### Point defects in crystals that contain yttrium: defect formation energy and maximum shift of a host atom

This entry gives defect formation energy and maximum shift of a host atom for 10 point defects in crystals that contain yttrium. The values come from PBEsol calculations in GPAW 26.7.0.

```
crystal  crystal structure                                              defect  defect formation energy (eV)  max. shift of a host atom (Å)
LuYF6                 P2/m                         Y vacancy, cell of 31 atoms                          19.1                            1.7
YHfFe4               F-43m                        Hf vacancy, cell of 23 atoms                           2.7                            0.4
YAs              rock salt                    Y interstitial, cell of 33 atoms                           3.9                            0.4
YCI                      –            Y-on-I antisite, sheet, cell of 24 atoms                           4.6                            0.3
YNiBi         half-Heusler                   Bi interstitial, cell of 25 atoms                           4.7                            0.2
YPtBi         half-Heusler                   Bi interstitial, cell of 25 atoms                           3.8                            0.2
Y3InP4               Pm-3m           P vacancy (next to 6 Y), cell of 31 atoms                           3.1                            0.1
YAl8Fe4             I4/mmm  Fe-on-Al antisite (14-fold site), cell of 26 atoms                           0.9                            0.1
YGa3            Cu3Au type                        Ga vacancy, cell of 31 atoms                           0.5                            0.0
YAg              CsCl type                        Ag vacancy, cell of 31 atoms                           0.8                            0.0
```

A larger maximum shift of a host atom mostly goes with a higher defect formation energy in this table. An example that breaks the trend is the Hf vacancy in YHfFe4, whose maximum shift of a host atom of 0.4 Å is larger than the 0.2 Å of the Bi interstitial in YNiBi, but whose defect formation energy of 2.7 eV is lower than the 4.7 eV of the Bi interstitial in YNiBi.